The table below lists the density and mean nearest-neighbour distance of 10 crystals of space group P-4m2, calculated with rVV10 in VASP. The mean atomic mass column needs no calculation of the crystal. The formula fixes it.

| crystal | density (g/cm³) | mean atomic mass (u) | mean nearest-neighbour distance (Å) |
|---|---|---|---|
| RuW7 | 17.437 | 173.49 | 2.61 |
| NbW7 | 16.852 | 172.47 | 2.64 |
| Pb2TeO | 8.365 | 139.50 | 2.96 |
| Pb2SeO | 8.436 | 127.34 | 2.78 |
| Pb2SO | 8.106 | 115.61 | 2.68 |
| TaSiGe2 | 6.004 | 88.57 | 2.49 |
| GaAlAs2 | 4.246 | 61.64 | 2.50 |
| GaInP2 | 4.295 | 61.62 | 2.46 |
| Zn2SeS | 4.548 | 60.45 | 2.41 |
| ZnGaN2 | 5.554 | 40.78 | 1.98 |

As a rule, the larger the mean nearest-neighbour distance, the higher the mean atomic mass, though not without exceptions. RuW7 and Pb2SeO break the rule: Pb2SeO has a larger mean nearest-neighbour distance (2.78 Å against 2.61 Å) and still a lower mean atomic mass (127.34 u against 173.49 u). A series in which one element moves down its group shows the mean nearest-neighbour distance increasing at every step: Pb2SO 2.68 Å, Pb2SeO 2.78 Å, Pb2TeO 2.96 Å.